### Calculated maximum gap near the Fermi level, distance to the site's neighbours and change in volume per atom of point defects in crystals that contain phosphorus

This section treats 11 point defects in crystals that contain phosphorus. The table gives their maximum gap near the Fermi level, distance to the site's neighbours and change in volume per atom, each computed with PBEsol in the unnamed plane-wave code.

| crystal | crystal structure | defect | max. gap near the Fermi level (eV) | mean distance to neighbours (Å) | change in volume (%) |
|---|---|---|---|---|---|
| Al4SbP3 | Cm | S-doped, cell of 32 atoms | 0.6 | 2.42 | -0.6 |
| CdP2 | Pna2_1 | 12.5% Au | 1.2 | 2.44 | -1.7 |
| AlInP2 | P3m1 | Hg-doped, cell of 36 atoms | 1.4 | 2.53 | 0.8 |
| BaCuSi2P3 | P2_1/m | Pb-doped, cell of 28 atoms | 0.2 | 2.63 | 3.8 |
| SrCaZn4P4 | C2/m | Ag-doped, cell of 30 atoms | 0.7 | 2.51 | 0.5 |
| Al2GaAs2P | Cm | 16.7% Te | 1.3 | 2.68 | 1.9 |
| ZnSnP2 | I-42d | Ti-doped, cell of 40 atoms | 0.8 | 2.39 | -0.8 |
| CdSiP2 | I-42d | 25% B | 1.0 | 2.00 | -5.4 |
| B3Sb2P | P3m1 | Te-doped, +1% biaxial strain in the (0001) plane, cell of 24 atoms | 0.5 | 2.26 | -0.4 |
| AlGa4InP6 | R3 | Si-doped, cell of 24 atoms | 1.2 | 2.27 | -0.6 |
| ZnGeP2 | I-42d | Cu-doped, cell of 40 atoms | 0.9 | 2.25 | -0.8 |

As a rule, though not without exception, the crystals with the larger distance to the site's neighbours also show the larger change in volume per atom. One exception concerns CdP2 with 12.5% Au and Te-doped B3Sb2P: CdP2 with 12.5% Au has the larger distance to the site's neighbours, 2.44 Å compared with 2.26 Å, but its change in volume per atom, -1.7 %, is smaller than the -0.4 % of Te-doped B3Sb2P. Al2GaAs2P with 16.7% Te shows the largest distance to the site's neighbours in the table (2.68 Å), while CdSiP2 with 25% B shows the smallest (2.00 Å).